**Calculated mean nearest-neighbour distance and work function for films with (110) faces that contain molybdenum**

Using the unnamed code with r2SCAN, the mean nearest-neighbour distance and work function were calculated for 9 films with (110) faces that contain molybdenum. The table shows the results.

| crystal | crystal structure | film | mean nearest-neighbour distance (Å) | work function (eV) |
|---|---|---|---|---|
| WMoN(110) | P2/m | 7.4 Å | 2.096 | 4.02 |
| MoSiGe(110) | I4mm | 9.2 Å | 2.552 | 4.19 |
| W4Mo3(110) | I4/mmm | 4.4 Å | 2.573 | 4.51 |
| Mo(110) | bcc | 8.9 Å | 2.651 | 4.65 |
| Nb2Mo3(110) | C2/m | 12.7 Å | 2.678 | 3.99 |
| Fe3Co5Mo2(110) | – | 10 Å, Mo at the surface | 2.403 | 4.77 |
| CoMo2S4(110) | C2/m | 9.2 Å | 2.288 | 4.90 |
| Ta5CoMo4(110) | P4/mmm | 9.0 Å | 2.658 | 4.71 |
| Ru2Mo(110) | C2/m | 7.8 Å | 2.508 | 4.06 |

Comparing the mean nearest-neighbour distance with the work function does not reveal any clear pattern here.